## Crystals of space group I-42d and their calculated Debye temperature and elastic constant C44

This brief covers 12 crystals of space group I-42d. Their Debye temperature and elastic constant C44, as listed in the table, were calculated with MACE-MPA-0 in MACE.

```
crystal,elastic Debye temperature (K),C44 (GPa)
B2CS,1017.3,163
B2SeC,794.9,170
AgBO2,532.7,84
MgSnN2,467.0,87
Zn2GeO4,398.1,57
Al2TeC,391.4,64
LiGaS2,349.5,35
MgSiAs2,311.1,38
MgGeAs2,253.5,29
MgSnAs2,213.8,22
ZnCdTe2,177.5,23
SnS2,158.6,14
```

In general, the elastic constant C44 is higher where the Debye temperature is higher, although the trend is not strict. The tendency does not hold for B2CS compared with B2SeC. Although the Debye temperature of B2CS is higher, 1017.3 K as opposed to 794.9 K, its elastic constant C44 of 163 GPa is lower than the 170 GPa of B2SeC. The 3 crystals that contain boron have a mean elastic constant C44 of 139 GPa, compared with 41 GPa for the rest. Along MgSiAs2 38 GPa, MgGeAs2 29 GPa, MgSnAs2 22 GPa, the elastic constant C44 declines consistently as the varying element descends its group.